**Distance to the site's neighbours and density of states near the Fermi level of point defects in crystals that contain calcium**

The table lists distance to the site's neighbours and density of states near the Fermi level for 8 point defects in crystals that contain calcium. We compute every value with r2SCAN, running GPAW.

| crystal | crystal structure | defect | mean distance to neighbours (Å) | DOS within 0.4 eV of the Fermi level (states/eV per atom) |
|---|---|---|---|---|
| CaPd2Si2 | I4/mmm | Ge-doped, cell of 25 atoms | 2.516 | 0.5 |
| CaHgGeSb2 | P-6m2 | 25% Sc | 3.536 | 0.4 |
| Ca2GeSn | Amm2 | 25% In | 2.755 | 0.3 |
| CaCuP | P6_3/mmc | 25% Cd | 2.503 | 0.2 |
| CaSnPb2 | P4/mmm | 25% Sr | 3.497 | 0.4 |
| CaAl2Si2 | P-3m1 | 25% Ga | 2.525 | 0.1 |
| CaPt2 | cubic Laves | 25% Au | 2.745 | 0.5 |
| CaN2 | I4/mmm | 25% C | 1.213 | 0.4 |

If we plot density of states near the Fermi level against distance to the site's neighbours for these crystals, we get no clear pattern.